For 9 crystals that contain zinc, the table gives the bulk modulus and elastic constant C33 as calculated in SIESTA 5.4.2 at the PBE+D3 level.

| crystal | bulk modulus (GPa) | C33 (GPa) |
|---|---|---|
| ZnO (wurtzite) | 155 | 242.2 |
| ZnGeAs2 (I-42d) | 70 | 103.7 |
| Zn2TeSe (P3m1) | 50 | 97.6 |
| ZnSnAs2 (I-42d) | 60 | 90.8 |
| Zn3CdO4 (P3m1) | 114 | 197.3 |
| ZnCu2GeTe4 (I-42m) | 62 | 80.1 |
| MgZnSe2 (R3m) | 57 | 95.0 |
| MgZnPF (P-6m2) | 77 | 165.7 |
| ZnCu2GeSe4 (I-42m) | 69 | 85.8 |

There is a tendency for the elastic constant C33 to be higher when the bulk modulus is higher. ZnCu2GeTe4 and Zn2TeSe go against this tendency. ZnCu2GeTe4 has the higher bulk modulus (62 GPa against 50 GPa), yet its elastic constant C33 is lower: 80.1 GPa against 97.6 GPa. Averaged over the 3 crystals that contain selenium, the bulk modulus is 59 GPa. For the rest it is 90 GPa.